**Calculated densities of states near the Fermi level of crystals of space group I4/mmm**

For 18 crystals of space group I4/mmm, the table gives densities of states near the Fermi level as calculated with SCAN in VASP 6.6.1. These calculations use structures previously relaxed with PBEsol. Mean atomic masses are taken from the formulas, not from the calculations.

```
crystal,mean atomic mass (u),DOS within 0.2 eV of the Fermi level (states/eV per atom)
Hf2Au,184.7,0.33
CdHg2,171.2,0.27
SrFePbBi,139.9,0.84
WAs2,111.2,0.56
CdAg2,109.4,0.26
Ce2InO2,85.4,1.27
Nb2Se5,83.0,0.49
CaPd2Ge2,79.6,0.49
Hf2Ru3N5,73.0,0.87
Hf2Nb3N5,70.6,0.39
HfMo2CN2,68.4,0.52
HfNb2CN2,67.4,0.41
CsMn2P2,60.9,0.49
CsTi2P2,58.1,0.55
La2NiO4,57.2,0.27
HfCr2CN2,53.8,0.14
HfV2CN2,53.4,0.69
ZnAl2O4,26.2,0.08
```

In this table, mean atomic mass and density of states near the Fermi level show no clear relation. HfCr2CN2 and HfV2CN2 have nearly the same mean atomic mass, 53.8 u and 53.4 u, but clearly different densities of states near the Fermi level, 0.14 states/eV per atom and 0.69 states/eV per atom.